### Calculated values of lattice parameter a and density of states near the Fermi level for crystals with the cubic Laves structure

For 15 crystals with the cubic Laves structure, the lattice parameter a and density of states near the Fermi level were calculated with r2SCAN using the unnamed plane-wave code. The results are given in the table below.

```
crystal   a (Å)  DOS within 0.2 eV of the Fermi level (states/eV per atom)
SrRh2    7.6902                                                       1.03
LaNi2    7.3114                                                       0.55
DyAl2    7.8647                                                       2.01
ScAu2    7.7431                                                       1.14
SrPd2    7.8563                                                       0.36
LaPt2    7.8236                                                       0.35
ThRh2    7.6176                                                       0.90
Cu2Au    6.8621                                                       0.31
ScAl2    7.5567                                                       0.56
Li2Mg    7.8324                                                       0.48
NbCo2    6.6746                                                       1.48
LuCo2    7.0542                                                       1.04
TiCo2    6.5782                                                       1.33
BaRh2    7.8590                                                       1.12
ThFe2    7.4794                                                       1.17
```

Among these crystals, the lattice parameter a reached its maximum of 7.8647 Å for DyAl2 and its minimum of 6.5782 Å for TiCo2. In this set of crystals, the lattice parameter a varied without any apparent dependence on the density of states near the Fermi level.